### Volume per atom, basal-plane Drude plasma energy, elastic constant C33 and Grüneisen parameter across crystals that contain ruthenium

We calculated the volume per atom, basal-plane Drude plasma energy, elastic constant C33 and Grüneisen parameter of 14 crystals that contain ruthenium with PBEsol, using VASP 6.6.1, and collected the results in the table below.

| crystal | structure | volume per atom (Å³) | basal-plane Drude plasma energy (eV) | C33 (GPa) | Grüneisen parameter at 300 K |
|---|---|---|---|---|---|
| LaRu2As2 | I4/mmm | 18.28 | 2.7 | 102.93 | 2.291 |
| BaRu2As2 | I4/mmm | 20.71 | 3.2 | 89.38 | 1.277 |
| SrRu2As2 | I4/mmm | 19.09 | 3.2 | 63.55 | 1.387 |
| LaRu2P2 | I4/mmm | 17.05 | 3.7 | 107.97 | 1.048 |
| YRu2Si2 | I4/mmm | 16.26 | 4.2 | 242.44 | 1.433 |
| Al3CoNiRu | P4mm | 12.12 | 4.4 | 335.83 | 1.743 |
| Al3PtRhRu | P4mm | 13.47 | 4.6 | 378.21 | 2.067 |
| CoRuSi2 | P4/mmm | 11.42 | 4.9 | 444.90 | 2.469 |
| TaCo2Ru | P4/mmm | 12.52 | 5.0 | 411.95 | 2.017 |
| Co2RuSi3 | P4/mmm | 11.08 | 5.4 | 444.79 | 2.724 |
| TaRuN | P4/nmm | 11.79 | 6.3 | 466.09 | 2.153 |
| Ti2RuMo | P4/mmm | 14.67 | 7.0 | 341.59 | 1.648 |
| NiRu | P4/mmm | 11.91 | 7.7 | 370.57 | 2.209 |
| IrRu | P4/mmm | 13.70 | 10.1 | 618.53 | 2.461 |

The elastic constant C33 is highest for IrRu (618.53 GPa) and lowest for SrRu2As2 (63.55 GPa). There is a clear tendency here. Where the elastic constant C33 is higher, the basal-plane Drude plasma energy is usually higher too. CoRuSi2 and Ti2RuMo run the other way. The elastic constant C33 of CoRuSi2, at 444.90 GPa, is higher than the 341.59 GPa of Ti2RuMo, yet the basal-plane Drude plasma energy of CoRuSi2 is lower, at 4.9 eV against 7.0 eV. Co2RuSi3 and NiRu break the pattern too. With 444.79 GPa, Co2RuSi3 has the higher elastic constant C33 of the two, while NiRu has 370.57 GPa. Even so, Co2RuSi3 has the lower basal-plane Drude plasma energy: 5.4 eV, compared with 7.7 eV for NiRu.